For 10 crystals that contain lutetium we calculated the band gap on the k-point mesh and net spin moment per atom with PBE+U, using VASP, and the results are collected in the table below. Gaps under 0.1 eV are given as zero. The mean atomic mass listed in the table is taken from the formula rather than from the calculations.

| crystal | structure | mean atomic mass (u) | gap on the k-point mesh (eV) | net moment per atom (μB) |
|---|---|---|---|---|
| Li4EuLu3Sn4 | P6_3mc | 98.3 | 0.0 | 0.59 |
| LuMn3Fe4O12 | Immm | 37.8 | 1.2 | 0.20 |
| SrLuFe4O7 | Cc | 46.0 | 1.7 | 0.08 |
| BaLuV2O6 | Cmmm | 51.0 | 0.1 | 0.00 |
| Ca2LuNi3O7 | Pmmm | 41.8 | 0.0 | 0.39 |
| BaLuMn2O6 | Cmmm | 51.8 | 0.0 | 0.70 |
| LuV4Cr3O12 | C2/m | 36.3 | 0.0 | 0.15 |
| LuCo7O12 | Immm | 39.0 | 0.8 | 0.10 |
| BaLu2Ni2O7 | C2/m | 59.7 | 0.0 | 0.17 |
| NaLuCo2F8 | I422 | 39.0 | 3.6 | 0.00 |

The band gap on the k-point mesh tends to run against the net spin moment per atom, being smaller for most crystals whose net spin moment per atom is larger. A counterexample is LuMn3Fe4O12, whose net spin moment per atom (0.20 μB) is larger than that of BaLuV2O6 (0.00 μB) but whose band gap on the k-point mesh (1.2 eV) is larger than the value for BaLuV2O6 (0.1 eV).